UPET calculations at the PET-OMAD-S level provide the distance to the site's neighbours and change in volume per atom listed here for 15 point defects in crystals that contain tantalum.

```
crystal      crystal structure                                             defect  mean distance to neighbours (Å)  change in volume (%)
TaSiC2                    P3m1  5.56% N, +4.5% biaxial strain in the (0001) plane                             2.07                   0.3
TaMoN2                    P3m1                          C-doped, cell of 32 atoms                             2.15                   0.3
TaGe2B                    P3m1                         Ga-doped, cell of 36 atoms                             2.20                  -0.1
Ti2TaWN4                  P3m1                                            12.5% O                             2.23                   0.0
TaNb2N3                  P-6m2                                            8.33% O                             2.24                   0.2
HfTaC2                    R-3m                         Zr-doped, cell of 28 atoms                             2.30                   0.3
TaPbS2                P6_3/mmc                                           12.5% Nb                             2.47                   0.0
BaTa2O6                   Pbam                                           4.17% Cl                             2.50                   3.9
TaNbAsP                     Cm                                             25% Si                             2.55                   0.9
Ta2AsP                    Imm2                                           5.56% Nb                             2.57                   0.1
Ta2Nb2AsP3                  C2                                           12.5% Hf                             2.59                   0.8
TaNbAl12Mo2               Pmmm                          V-doped, cell of 32 atoms                             2.75                  -0.3
Ta4GaSe8                 F-43m                                             25% Nb                             2.76                   0.2
Ta2Ga3                    P4/m                         Cd-doped, cell of 30 atoms                             2.87                   0.8
TaInSe2                  P-6m2                                             25% Ga                             3.25                  -1.3
```

In these data, distance to the site's neighbours and change in volume per atom do not appear to be related in any clear way. For TaPbS2 with 12.5% Nb, distance to the site's neighbours is 2.47 Å and change in volume per atom is 0.0 %. For BaTa2O6 with 4.17% Cl, distance to the site's neighbours is nearly the same at 2.50 Å, while change in volume per atom is clearly different at 3.9 %.